Calculations with PBEsol in VASP 6.6.1 give the maximum shift of a host atom, outward shift of the neighbours and defect formation energy for the 14 point defects in crystals that contain phosphorus in the table below.

\begin{tabular}{lrrrrr}
\hline
crystal & crystal structure & defect & max. shift of a host atom (Å) & mean outward shift of neighbours (Å) & defect formation energy (eV) \\
\hline
GaIn5P6 & P3m1 & Ga-on-P antisite (site 1 of 6), cell of 36 atoms & 0.139 & 0.05 & 2.112 \\
Al3InAs3P & Amm2 & P-on-Al antisite (next to 4 As), cell of 32 atoms & 0.092 & 0.05 & 2.549 \\
GaAlP2 & P-4m2 & P-on-Al antisite, cell of 32 atoms & 0.035 & 0.04 & 3.046 \\
AlGa2As2P & I-4m2 & Al-on-Ga antisite, cell of 30 atoms & 0.008 & 0.00 & -0.287 \\
Ga2In2As3P & R3m & As-on-In antisite (next to 4 As), cell of 32 atoms & 0.041 & -0.01 & 1.452 \\
CaFe2AsP & I4mm & P-on-As antisite, cell of 25 atoms & 0.038 & -0.04 & -0.820 \\
NiMoP2 & P6\_3/mmc & Ni-on-Mo antisite, cell of 32 atoms & 0.068 & -0.05 & 2.257 \\
TaNbP2 & Cm & Nb vacancy (site 2 of 3), cell of 35 atoms & 0.093 & -0.05 & 4.716 \\
CuP2 & P2\_1/c & P vacancy (5-fold site), cell of 23 atoms & 1.110 & -0.08 & 2.333 \\
Ga2InP3 & P3m1 & P vacancy (next to 4 Ga), cell of 23 atoms & 0.432 & -0.11 & 3.110 \\
AlGa2In3P6 & Pm & P vacancy (site 1 of 6), cell of 23 atoms & 0.522 & -0.23 & 2.607 \\
AlBP2 & R3m & B vacancy, cell of 27 atoms & 1.735 & -0.30 & 0.802 \\
GaBP2 & P3m1 & B vacancy, cell of 35 atoms & 1.771 & -0.32 & 0.791 \\
TlAuP2 & R3m & Au vacancy, cell of 27 atoms & 2.286 & -0.71 & -0.796 \\
\hline
\end{tabular}

The maximum shift of a host atom ranges from 0.008 Å for the Al-on-Ga antisite in AlGa2As2P up to 2.286 Å for the Au vacancy in TlAuP2. The maximum shift of a host atom and the outward shift of the neighbours tend to move in opposite directions: crystals with a larger maximum shift of a host atom usually have a smaller outward shift of the neighbours.

The Ga-on-P antisite in GaIn5P6 and the P-on-As antisite in CaFe2AsP go against the tendency. Although the maximum shift of a host atom of the Ga-on-P antisite in GaIn5P6 is larger (0.139 Å versus 0.038 Å), its outward shift of the neighbours is larger than that of the P-on-As antisite in CaFe2AsP (0.05 Å versus -0.04 Å). Splitting the table in two, we find a mean maximum shift of a host atom of 0.045 Å for the 4 crystals that contain arsenic and of 0.819 Å for the rest.

The energies below are for neutral defects, with atoms exchanged with the pure elements.